Below are 10 crystals of space group Cmmm. Their density of states near the Fermi level, volume per atom and density come from r2SCAN-L calculations carried out in VASP. The formula alone fixes the mean atomic mass, so this column is not a calculated result.

| crystal | DOS within 0.2 eV of the Fermi level (states/eV per atom) | mean atomic mass (u) | volume per atom (Å³) | density (g/cm³) |
|---|---|---|---|---|
| PdPt3 | 1.94 | 173 | 15.55 | 18.469 |
| VMo | 0.93 | 73 | 14.56 | 8.376 |
| CuPt3 | 0.88 | 162 | 14.85 | 18.141 |
| HfMo2N | 0.77 | 96 | 14.62 | 10.911 |
| AlWS4 | 0.60 | 57 | 18.97 | 4.946 |
| Ti2SiGe | 0.57 | 49 | 15.32 | 5.324 |
| TaWMo4 | 0.49 | 125 | 16.18 | 12.802 |
| HfTi2N | 0.45 | 72 | 14.82 | 8.075 |
| LaWO4 | 0.42 | 64 | 14.53 | 7.368 |
| Al4Ni3Pt | 0.38 | 60 | 12.50 | 7.955 |

Crystals with a higher density mostly have a higher mean atomic mass as well. The tendency does not hold for Ti2SiGe and AlWS4. Although Ti2SiGe has the higher density, 5.324 g/cm³ compared with 4.946 g/cm³, its mean atomic mass of 49 u is lower than the 57 u of AlWS4.

The heavier atoms of AlWS4 do not make it denser than Ti2SiGe, because they are spread over more space. Its volume per atom, 18.97 Å³, exceeds the 15.32 Å³ of Ti2SiGe, and density is mass divided by volume per atom. PdPt3 has the highest density in the table, 18.469 g/cm³, and AlWS4 the lowest, 4.946 g/cm³. Of the crystals listed, 3 contain platinum. Their mean density is 14.855 g/cm³, compared with 8.257 g/cm³ for the others.